Calculations with r2SCAN+D3(BJ) in the unnamed plane-wave code gave volume per atom, density of states near the Fermi level and density for 6 crystals that contain molybdenum. The results are listed below.

| crystal | volume per atom (Å³) | DOS within 0.2 eV of the Fermi level (states/eV per atom) | density (g/cm³) |
|---|---|---|---|
| TaMoN2 (P-6m2) | 10.3 | 0.453 | 12.2 |
| MoP (WC type) | 14.2 | 0.364 | 7.4 |
| NbMoN2 (P-6m2) | 10.4 | 0.446 | 8.7 |
| TiMoSe2S2 (P3m1) | 19.8 | 0.257 | 5.1 |
| VMoN2 (P-6m2) | 9.2 | 0.460 | 7.9 |
| WMoN2 (P-6m2) | 10.1 | 0.508 | 12.7 |

Sorted by volume per atom, the crystals show a mostly falling density of states near the Fermi level. A crystal with a larger volume per atom usually has a lower density of states near the Fermi level. WMoN2 does not follow this. Its volume per atom is larger than that of VMoN2, 10.1 Å³ against 9.2 Å³. Yet its density of states near the Fermi level is higher: 0.508 states/eV per atom against 0.460 states/eV per atom. The density of states near the Fermi level is highest for WMoN2 (0.508 states/eV per atom) and lowest for TiMoSe2S2 (0.257 states/eV per atom).